Calculations with r2SCAN in GPAW provide the formation energies of the 14 crystals of four elements compiled below. Unlike the other quantities, the mean atomic mass is obtained from the formula rather than from the calculations.

<table>
<tr><th>crystal</th><th>structure</th><th>formation energy (eV/atom)</th><th>mean atomic mass (u)</th></tr>
<tr><td>TiW3Si2C6</td><td>P31m</td><td>0.21</td><td>60.6</td></tr>
<tr><td>NbCd2SbAs4</td><td>Pmm2</td><td>-0.06</td><td>92.4</td></tr>
<tr><td>LiAgPdH2</td><td>Cmcm</td><td>-0.19</td><td>44.6</td></tr>
<tr><td>Hf2NbSiC4</td><td>P3m1</td><td>-0.20</td><td>65.8</td></tr>
<tr><td>TiW2MoSi5</td><td>Cm</td><td>-0.29</td><td>72.4</td></tr>
<tr><td>Al5GaSb5As</td><td>Pmm2</td><td>-0.32</td><td>74.0</td></tr>
<tr><td>TiVSi2Ge2</td><td>F222</td><td>-0.33</td><td>50.0</td></tr>
<tr><td>CdSn2Pb3Te6</td><td>Cmmm</td><td>-0.39</td><td>144.8</td></tr>
<tr><td>Al8CoNi4Cu</td><td>P2/m</td><td>-0.55</td><td>40.9</td></tr>
<tr><td>Ta3VW2N6</td><td>Pmm2</td><td>-0.96</td><td>87.1</td></tr>
<tr><td>Cs2AlAuI6</td><td>P4/mmm</td><td>-1.12</td><td>125.1</td></tr>
<tr><td>Ti3Nb2MoN6</td><td>P4/mmm</td><td>-1.35</td><td>42.5</td></tr>
<tr><td>HfTiCO</td><td>R3m</td><td>-1.93</td><td>63.6</td></tr>
<tr><td>LuScSi2O7</td><td>C2/m</td><td>-3.42</td><td>35.3</td></tr>
</table>

Within the present data, the mean atomic mass gives no clear indication of the formation energy. With 0.21 eV/atom, TiW3Si2C6 shows the highest formation energy of the crystals listed, whereas LuScSi2O7 shows the lowest formation energy, -3.42 eV/atom.